### Crystals of space group P-43m: Debye temperature and longitudinal speed of sound

The table lists Debye temperature and longitudinal speed of sound for 7 crystals of space group P-43m, calculated with PBE+D3 in SIESTA. Unlike the other columns, the mean atomic mass comes from the formula and was not calculated.

| crystal | mean atomic mass (u) | elastic Debye temperature (K) | longitudinal speed of sound (km/s) |
|---|---|---|---|
| Cd4TeSe3 | 102 | 140 | 3.3 |
| Mg4TeSe3 | 58 | 227 | 4.4 |
| Zn4TeSe3 | 78 | 241 | 4.1 |
| AlGa3Sb4 | 90 | 263 | 4.3 |
| Al3GaSb4 | 80 | 282 | 4.6 |
| Ga4As3P | 67 | 353 | 5.2 |
| Ga4AsP3 | 56 | 402 | 5.8 |

In most pairs, the crystal with the higher longitudinal speed of sound also has the higher Debye temperature. An exception appears with Mg4TeSe3 (longitudinal speed of sound 4.4 km/s, Debye temperature 227 K) and Zn4TeSe3 (longitudinal speed of sound 4.1 km/s, Debye temperature 241 K): the crystal with the higher longitudinal speed of sound, Mg4TeSe3, has the lower Debye temperature.